## Debye temperature and mean nearest-neighbour distance across crystals of two elements

The table below holds calculated values of Debye temperature and mean nearest-neighbour distance for 13 crystals of two elements. All of them come from SevenNet-0 runs in SevenNet 0.13.0.

```
crystal    structure  elastic Debye temperature (K)  mean nearest-neighbour distance (Å)
MoO3          P4/nmm                            498                                1.827
WO3           P4/nmm                            507                                1.887
ZnO      zinc blende                            372                                2.005
FeCo3           P2/m                            445                                2.405
Co3Cu          P-6m2                            353                                2.491
AlCu            R-3m                            335                                2.599
HgS      zinc blende                            122                                2.603
ZnTe     zinc blende                            184                                2.678
CoAg2      CdI2 type                            227                                2.725
ReW7            C2/m                            183                                2.734
FePt3     Cu3Au type                            242                                2.745
NiAg3     Cu3Au type                            202                                2.840
LaZn       CsCl type                            164                                3.256
```

The table shows a tendency for the mean nearest-neighbour distance to decrease as the Debye temperature increases. FePt3 and HgS go against this tendency: FePt3 has the higher Debye temperature (242 K against 122 K), yet its mean nearest-neighbour distance is larger (2.745 Å against 2.603 Å). The mean nearest-neighbour distance ranges from 1.827 Å for MoO3 to 3.256 Å for LaZn.